### Calculated band gap, surface energy and work function of films with (11-20) faces

For this part of the work we calculated the band gap, surface energy and work function of 12 films with (11-20) faces, using PBE as implemented in Quantum ESPRESSO, and the results are collected in the table below.

| crystal | crystal structure | film | band gap (eV) | surface energy (J/m²) | work function (eV) |
|---|---|---|---|---|---|
| BaZrO2(11-20) | R3m | 3.7 Å | 0.0 | 0.188 | 2.24 |
| Ni2AsI(11-20) | P-6m2 | 5.6 Å | 0.0 | 0.270 | 4.69 |
| MgPb3(11-20) | P-6m2 | 5.3 Å | 0.0 | 0.355 | 3.86 |
| InAg2(11-20) | R-3m | 7.8 Å | 0.0 | 0.485 | 4.07 |
| Sr2Ag2PbAs(11-20) | P-6m2 | 4.7 Å | 0.0 | 0.595 | 3.61 |
| SiSn2C(11-20) | P3m1 | 5.9 Å | 0.0 | 0.704 | 4.72 |
| Al3Ni(11-20) | R-3m | 8.6 Å | 0.0 | 1.222 | 4.18 |
| AlNiCu2(11-20) | P3m1 | 5.3 Å | 0.0 | 1.472 | 4.27 |
| Pd2Ir2SiGe(11-20) | P3m1 | 4.1 Å | 0.0 | 1.571 | 4.83 |
| Hf2PN(11-20) | R-3m | 5.1 Å | 0.0 | 1.614 | 3.98 |
| FePd(11-20) | R-3m | 6.8 Å | 0.0 | 1.678 | 4.42 |
| HfMoC(11-20) | P3m1 | 6.3 Å | 0.0 | 2.718 | 3.36 |

Knowing the surface energy of a crystal in this table tells us little about its work function. Among these crystals, HfMoC(11-20) has the highest surface energy, at 2.718 J/m², while BaZrO2(11-20) has the lowest, at 0.188 J/m².